### Maximum gap near the Fermi level, outward shift of the neighbours and defect formation energy of hafnium vacancies

For 16 hafnium vacancies, the maximum gap near the Fermi level, outward shift of the neighbours and defect formation energy were computed at the PBEsol level with the unnamed code. The table gives the results.

<table>
<tr><th>crystal</th><th>crystal structure</th><th>defect</th><th>max. gap near the Fermi level (eV)</th><th>mean outward shift of neighbours (Å)</th><th>defect formation energy (eV)</th></tr>
<tr><td>Hf2AlPt2Sb</td><td>I-42d</td><td>Hf vacancy, cell of 23 atoms</td><td>0.766</td><td>-0.02</td><td>4.34</td></tr>
<tr><td>HfSiC2</td><td>Cm</td><td>Hf vacancy (site 1 of 4), cell of 31 atoms</td><td>0.395</td><td>0.38</td><td>4.96</td></tr>
<tr><td>HfTiSe4</td><td>Pc</td><td>Hf vacancy, cell of 23 atoms</td><td>0.271</td><td>0.06</td><td>5.28</td></tr>
<tr><td>ZrHf2Te2S4</td><td>–</td><td>Hf vacancy, sheet, cell of 35 atoms</td><td>0.510</td><td>0.31</td><td>5.85</td></tr>
<tr><td>Hf2SeS3</td><td>–</td><td>Hf vacancy (next to 5 S and 1 Se), sheet, cell of 35 atoms</td><td>1.179</td><td>-0.36</td><td>6.56</td></tr>
<tr><td>HfTiO4</td><td>Pmc2_1</td><td>Hf vacancy, cell of 23 atoms</td><td>1.992</td><td>-0.34</td><td>14.85</td></tr>
<tr><td>ZrHf3O8</td><td>Amm2</td><td>Hf vacancy (site 1 of 2), cell of 23 atoms</td><td>3.191</td><td>0.06</td><td>16.58</td></tr>
<tr><td>HfO2</td><td>P2_1/c</td><td>Hf vacancy, cell of 23 atoms</td><td>3.807</td><td>0.20</td><td>16.81</td></tr>
<tr><td>HfCdO3</td><td>R3c</td><td>Hf vacancy, cell of 69 atoms</td><td>2.376</td><td>0.17</td><td>16.83</td></tr>
<tr><td>ScHfTaO6</td><td>P4_2nm</td><td>Hf vacancy, cell of 35 atoms</td><td>3.200</td><td>0.21</td><td>16.93</td></tr>
<tr><td>Ba3ZrHf2O9</td><td>P4/mmm</td><td>Hf vacancy, cell of 29 atoms</td><td>2.880</td><td>0.08</td><td>16.99</td></tr>
<tr><td>Y2Hf2O7</td><td>C2/m</td><td>Hf vacancy, cell of 32 atoms</td><td>3.284</td><td>0.32</td><td>17.23</td></tr>
<tr><td>HfSnO4</td><td>P-42_1m</td><td>Hf vacancy, cell of 47 atoms</td><td>2.520</td><td>0.13</td><td>17.70</td></tr>
<tr><td>Hf2SiSnO8</td><td>I-4m2</td><td>Hf vacancy (8-fold site), cell of 23 atoms</td><td>2.019</td><td>0.28</td><td>17.73</td></tr>
<tr><td>HfSiO4</td><td>F-43m</td><td>Hf vacancy, cell of 23 atoms</td><td>4.002</td><td>0.17</td><td>18.00</td></tr>
<tr><td>Hf2SiGeO8</td><td>I-4m2</td><td>Hf vacancy (site 2 of 2), cell of 47 atoms</td><td>4.481</td><td>0.12</td><td>18.55</td></tr>
</table>

In most pairs of crystals, the one with the higher defect formation energy also has the larger maximum gap near the Fermi level. The Hf vacancy in Hf2SiSnO8 and the Hf vacancy in HfO2 go against this tendency. The Hf vacancy in Hf2SiSnO8 has the higher defect formation energy (17.73 eV against 16.81 eV), yet its maximum gap near the Fermi level, 2.019 eV, is smaller than that of the Hf vacancy in HfO2, 3.807 eV. The defect formation energy barely separates the Hf vacancy in Hf2SiSnO8 (17.73 eV) from the Hf vacancy in HfSiO4 (18.00 eV), while the maximum gap near the Fermi level does: 2.019 eV against 4.002 eV. Defect energies are given for neutral defects, with atoms exchanged with the pure elements.